**Crystals of space group R3m: calculated formation energy and mean nearest-neighbour distance**

For 10 crystals of space group R3m, the formation energy and mean nearest-neighbour distance were calculated with PET-OMAD-S in UPET and are given in the table.

| crystal | formation energy (eV/atom) | mean nearest-neighbour distance (Å) |
|---|---|---|
| In2AsP | −0.19 | 2.5688 |
| CuGePS | −0.25 | 2.2142 |
| Ga3In4As2P5 | −0.25 | 2.4716 |
| In8Sb3As4P | −0.13 | 2.6492 |
| Al5As2P2N | −0.47 | 2.2467 |
| Nb2Cd3SbP3 | −0.02 | 2.4892 |
| Lu4TeSeC2 | −0.48 | 2.3682 |
| HfTi3CN3 | −1.71 | 2.1390 |
| Ga3B2Sb5 | 0.21 | 2.4311 |
| TaNb2WP4 | −0.45 | 2.4514 |

A higher formation energy mostly goes with a larger mean nearest-neighbour distance in this table. Ga3B2Sb5 and In2AsP are one exception to this tendency: Ga3B2Sb5 has the higher formation energy (0.21 eV/atom against −0.19 eV/atom), yet its mean nearest-neighbour distance is smaller (2.4311 Å against 2.5688 Å). Crystals that contain antimony, 3 in number, have a mean formation energy of 0.02 eV/atom, while the rest average −0.54 eV/atom.